### Bulk modulus and static permittivity of crystals of space group I-4 that contain oxygen

The following data cover 10 crystals of space group I-4 that contain oxygen. For each crystal they give the bulk modulus and static permittivity, calculated with PBE in VASP.

| crystal | bulk modulus (GPa) | static relative permittivity |
|---|---|---|
| AlPO4 | 20 | 3.78 |
| GaPO4 | 26 | 4.75 |
| BPO4 | 58 | 4.93 |
| CsLiTeO4 | 23 | 5.91 |
| LiCdPO4 | 58 | 6.38 |
| SnCO4 | 39 | 7.60 |
| Mg4NbAlO8 | 97 | 8.23 |
| Ca2WSeO8 | 76 | 11.27 |
| LiPbBO4 | 72 | 11.41 |
| LuYV2O8 | 144 | 17.75 |

In most cases, a higher static permittivity goes with a higher bulk modulus. A counterexample is found in LiPbBO4 and Mg4NbAlO8. With 11.41 against 8.23, LiPbBO4 has the higher static permittivity. With 72 GPa against 97 GPa, its bulk modulus is still lower than that of Mg4NbAlO8. A mean static permittivity of 4.96 is found for the 4 crystals that contain phosphorus. The other crystals give a mean of 10.36.